Calculated formation energy and volume per atom are given here for 11 crystals that contain zinc. The method is PBE, and the program is VASP 6.6.1.

| crystal | formation energy (eV/atom) | volume per atom (Å³) |
|---|---|---|
| ZnCdCu4O6 (Cm) | -0.625 | 12.8 |
| Zn3Cd (Pmm2) | 0.075 | 17.3 |
| ZnTlAg6 (P4/mmm) | 0.038 | 18.5 |
| MgZnO2 (R-3m) | -2.011 | 9.9 |
| Sm2Zn3Fe3Si3 (Amm2) | -0.315 | 16.8 |
| Zn2Cd2TeS3 (P3m1) | -0.572 | 25.3 |
| Zn11Cd (Pmm2) | 0.039 | 15.7 |
| ZnCd3TeSe2S (Pm) | -0.583 | 28.6 |
| MnZnCl4 (Cmmm) | -1.067 | 22.6 |
| YMg3ZnFe (Cmmm) | -0.005 | 20.5 |
| ZnS (P3m1) | -0.804 | 20.2 |

In this table the formation energy and the volume per atom show no clear relation.